Minimum optical phonon frequency, shear modulus and mean nearest-neighbour distance for a set of crystals that contain boron

Calculations with PET-MAD-S 1.6 in UPET 0.3.1 were carried out for 8 crystals that contain boron. The table gives the resulting minimum optical phonon frequency, shear modulus and mean nearest-neighbour distance.

| crystal | structure | min. optical phonon at Γ (cm⁻¹) | shear modulus (GPa) | mean nearest-neighbour distance (Å) |
|---|---|---|---|---|
| Al2InBSb4 | P3m1 | 32 | 29 | 2.557 |
| AlIn4BAs5P | Cm | 39 | 33 | 2.409 |
| Mg2B | rutile | 36 | 31 | 2.354 |
| Al2BSbP2 | P3m1 | 83 | 53 | 2.221 |
| Al3GaB2P6 | Cm | 107 | 68 | 2.147 |
| CaB6 | Pm-3m | 172 | 91 | 1.862 |
| Ga2InB2N5 | I-4m2 | 92 | 125 | 1.783 |
| AlB3P2N2 | Amm2 | 217 | 91 | 1.771 |

AlB3P2N2 shows the highest minimum optical phonon frequency, 217 cm⁻¹, whereas Al2InBSb4 shows the lowest, 32 cm⁻¹. There is a general tendency for the minimum optical phonon frequency to be lower in crystals whose mean nearest-neighbour distance is larger. AlIn4BAs5P and Mg2B run against this tendency. AlIn4BAs5P has the larger mean nearest-neighbour distance of the two (2.409 Å against 2.354 Å), yet its minimum optical phonon frequency is higher (39 cm⁻¹ against 36 cm⁻¹).